The table lists density and volume per atom for 17 crystals of space group I4/mmm, calculated with PET-OMAD-S in UPET. The mass column is derived from the formula alone.

| crystal | density (g/cm³) | volume per atom (Å³) | mean atomic mass (u) |
|---|---|---|---|
| YSc2In2N5 | 6.4 | 12.42 | 47.8 |
| LaSc3N4 | 5.2 | 13.06 | 41.2 |
| Cu2Au | 13.5 | 13.25 | 108.0 |
| V2Al | 5.1 | 13.86 | 43.0 |
| WGe2 | 12.2 | 14.91 | 109.7 |
| NaCuO | 3.8 | 14.99 | 34.2 |
| Ba2IrO4 | 8.4 | 15.03 | 75.8 |
| CaRh2Si2 | 6.2 | 16.31 | 60.4 |
| Ba2ZrO4 | 6.1 | 16.65 | 61.4 |
| SrCo2Ge2 | 6.9 | 16.86 | 70.1 |
| YRu2Ge2 | 8.4 | 17.28 | 87.3 |
| Al3In | 4.4 | 18.65 | 48.9 |
| Al3Sn | 4.4 | 18.86 | 49.9 |
| ZrCd2 | 8.6 | 20.32 | 105.3 |
| BaCu2Se2 | 6.8 | 20.67 | 84.5 |
| SrAl2Ag2 | 5.5 | 21.60 | 71.5 |
| V2Se5 | 3.6 | 33.17 | 71.0 |

- Cu2Au has the highest density, 13.5 g/cm³. V2Se5 has the lowest, 3.6 g/cm³.
- In most pairs of crystals, the one with the higher mean atomic mass also has the higher density.
- An exception: V2Se5 has a higher mean atomic mass than YSc2In2N5 (71.0 u, 47.8 u), while its density of 3.6 g/cm³ is lower than the 6.4 g/cm³ of YSc2In2N5.
- Why V2Se5 is less dense than YSc2In2N5 even with heavier atoms: each atom of V2Se5 has 33.17 Å³, each atom of YSc2In2N5 only 12.42 Å³. As density is mean atomic mass over volume per atom, that accounts for it.
- Mean density: 9.2 g/cm³ for the 3 crystals that contain germanium, 6.3 g/cm³ for the rest.